# Formation energy and mean nearest-neighbour distance calculated for crystals of space group C2

This memo collects calculated formation energy and mean nearest-neighbour distance for 13 crystals of space group C2. The calculations were run with MACE-MPA-0 in MACE. No calculation was needed for the mean atomic mass, since it follows from the formula. Not all of these crystals are known to be makeable. Some exist only on paper, and calculations of this kind do not settle the question.

```
crystal       formation energy (eV/atom)  mean atomic mass (u)  mean nearest-neighbour distance (Å)
Si4GeSnO12                       -2.5193                 27.54                                 1.66
SiGeO4                           -2.3862                 27.45                                 1.66
Fe6CoNiB8                        -0.3438                 33.70                                 1.95
In3Cu5O4                         -0.5470                 60.52                                 1.96
ZrHf2CN2                         -1.5881                 81.37                                 2.26
Sc4Se2SO3                        -2.4422                 41.78                                 2.27
K6TaNbS16                        -0.8132                 42.56                                 2.39
Al8CoCu3                         -0.2417                 38.79                                 2.48
Ga3In2As5                        -0.2947                 81.34                                 2.53
Al2In6Sb5As3                     -0.1761                 98.53                                 2.65
Hf2Si3Ge                         -0.4492                 85.64                                 2.67
AuPtSn6Bi2                       -0.1502                152.23                                 2.86
Au10SnBi                          0.0007                191.45                                 2.92
```

The mean nearest-neighbour distance and the mean atomic mass mostly move in the same direction. A crystal with a larger mean nearest-neighbour distance usually also has a higher mean atomic mass. Comparing Al8CoCu3 with In3Cu5O4 shows an exception. The mean nearest-neighbour distance of Al8CoCu3 is larger (2.48 Å against 1.96 Å), while its mean atomic mass is lower (38.79 u against 60.52 u). In the comparison of K6TaNbS16 with ZrHf2CN2, the tendency is broken as well. The mean nearest-neighbour distance is 2.39 Å for K6TaNbS16 and 2.26 Å for ZrHf2CN2, so K6TaNbS16 has the larger mean nearest-neighbour distance. The mean atomic mass of K6TaNbS16 is still lower, with 42.56 u against 81.37 u.